Summary of minimum optical phonon frequency and Fermi velocity for crystals that contain mercury

Listed are 9 crystals that contain mercury with their minimum optical phonon frequency and Fermi velocity, as calculated by LDA in CP2K.

```json
[
  {"crystal": "HgGeTeSe (P4/mmm)", "min. optical phonon at Γ (cm⁻¹)": -126.09, "mean Fermi velocity (×10⁵ m/s)": 6.29},
  {"crystal": "Hg2SeS (R-3m)", "min. optical phonon at Γ (cm⁻¹)": -69.24, "mean Fermi velocity (×10⁵ m/s)": 6.11},
  {"crystal": "NiCu2Hg (P4/mmm)", "min. optical phonon at Γ (cm⁻¹)": 106.61, "mean Fermi velocity (×10⁵ m/s)": 5.76},
  {"crystal": "Hg2Sn (antifluorite)", "min. optical phonon at Γ (cm⁻¹)": 56.65, "mean Fermi velocity (×10⁵ m/s)": 11.16},
  {"crystal": "Zn2InHg (F-43m)", "min. optical phonon at Γ (cm⁻¹)": 54.57, "mean Fermi velocity (×10⁵ m/s)": 16.31},
  {"crystal": "Ti3Hg (Cu3Au type)", "min. optical phonon at Γ (cm⁻¹)": 143.63, "mean Fermi velocity (×10⁵ m/s)": 2.33},
  {"crystal": "CuHgTeS (P3m1)", "min. optical phonon at Γ (cm⁻¹)": 35.88, "mean Fermi velocity (×10⁵ m/s)": 4.86},
  {"crystal": "LaHg2 (P6/mmm)", "min. optical phonon at Γ (cm⁻¹)": 49.14, "mean Fermi velocity (×10⁵ m/s)": 5.84},
  {"crystal": "Ag3Hg (Cu3Au type)", "min. optical phonon at Γ (cm⁻¹)": 92.52, "mean Fermi velocity (×10⁵ m/s)": 13.35}
]
```

Within this set, the Fermi velocity cannot be inferred from the minimum optical phonon frequency, as no clear relation between them is seen. The highest Fermi velocity in the table is found for Zn2InHg (16.31 ×10⁵ m/s), the lowest for Ti3Hg (2.33 ×10⁵ m/s).

The phonon frequencies are tabulated with imaginary values shown as negative. Any such value implies that the structure, in this form, is not stable.